## Calculated Fermi velocity, volume per atom, density of states near the Fermi level and density of crystals of two elements

The following table summarises the Fermi velocity, volume per atom, density of states near the Fermi level and density obtained so far for 12 crystals of two elements. Every value comes from a calculation with rVV10, run in the unnamed plane-wave code.

\begin{tabular}{lrrrrr}
\hline
crystal & structure & mean Fermi velocity (×10⁵ m/s) & volume per atom (Å³) & DOS within 0.2 eV of the Fermi level (states/eV per atom) & density (g/cm³) \\
\hline
CdAu & CsCl type & 14.94 & 19.8 & 0.258 & 12.9 \\
ThNi2 & P6/mmm & 2.78 & 18.8 & 1.188 & 10.3 \\
ThZn2 & P6/mmm & 3.33 & 22.0 & 1.071 & 9.1 \\
NbTe2 & R3m & 2.35 & 28.0 & 1.030 & 6.9 \\
Al2Ru & CdI2 type & 4.94 & 15.2 & 0.628 & 5.7 \\
VSe2 & P-3m1 & 2.81 & 20.8 & 0.533 & 5.6 \\
SiTe2 & CdI2 type & 5.04 & 28.7 & 0.525 & 5.5 \\
AlCu & WC type & 8.60 & 13.8 & 0.249 & 5.5 \\
ZrSe2 & R3m & 1.42 & 25.9 & 0.601 & 5.3 \\
Al2Co & CdI2 type & 4.66 & 13.7 & 0.603 & 4.6 \\
SiC & rock salt & 5.20 & 8.5 & 0.167 & 3.9 \\
YCl & P-3m1 & 2.03 & 27.8 & 1.363 & 3.7 \\
\hline
\end{tabular}

On the whole, crystals with a higher Fermi velocity tend to have a lower density of states near the Fermi level, although the trend is not without exceptions. This tendency does not hold everywhere. ThZn2 has a higher Fermi velocity than ZrSe2 (3.33 ×10⁵ m/s against 1.42 ×10⁵ m/s), yet its density of states near the Fermi level of 1.071 states/eV per atom is higher than the 0.601 states/eV per atom of ZrSe2. Likewise, Al2Ru does not follow the pattern when set beside VSe2. Its Fermi velocity is higher (4.94 ×10⁵ m/s compared with 2.81 ×10⁵ m/s), while its density of states near the Fermi level is higher (0.628 states/eV per atom compared with 0.533 states/eV per atom). ThNi2 and VSe2 have almost the same Fermi velocity (2.78 ×10⁵ m/s and 2.81 ×10⁵ m/s), yet their density of states near the Fermi level differs clearly, at 1.188 states/eV per atom and 0.533 states/eV per atom.